Below are the minimum direct gaps of 14 crystals that contain phosphorus. These were computed, not measured. We used LDA as run in SIESTA 5.4.2. We did not relax the structures here. That had been done earlier with PBE. The mean atomic mass came from the formula alone, not from the calculations.

| crystal | structure | minimum direct gap (eV) | mean atomic mass (u) |
|---|---|---|---|
| GaIn2P3 | I-4m2 | 0.50 | 65.4 |
| AlGa7As5P3 | Cm | 0.67 | 61.4 |
| Al6Sb2As3P | P3m1 | 0.32 | 55.1 |
| Al2Ga3In3P8 | P3m1 | 0.69 | 53.5 |
| Al2SbP | Cm | 0.87 | 51.7 |
| AlGa3InP5 | R3m | 1.05 | 50.6 |
| GaP | R-3m | 1.06 | 50.3 |
| AlGa5P6 | Pm | 1.60 | 46.8 |
| ScGa2BP4 | Pm | 0.86 | 39.9 |
| Li5HfP3 | C2/c | 0.99 | 34.0 |
| Al3PN2 | Cmc2_1 | 2.49 | 23.3 |
| AlPO4 | P3_121 | 5.49 | 20.3 |
| Li6AsP | P-6m2 | 1.99 | 18.4 |
| B5P3N2 | Imm2 | 0.74 | 17.5 |

We saw a tendency in the table. Where the minimum direct gap was larger, the mean atomic mass was mostly lower. The tendency failed for AlGa5P6 and B5P3N2. AlGa5P6 had a larger minimum direct gap (1.60 eV against 0.74 eV). But its mean atomic mass of 46.8 u was higher than the 17.5 u of B5P3N2. Of all the crystals, AlPO4 reached the largest minimum direct gap: 5.49 eV. Al6Sb2As3P had the smallest minimum direct gap: 0.32 eV.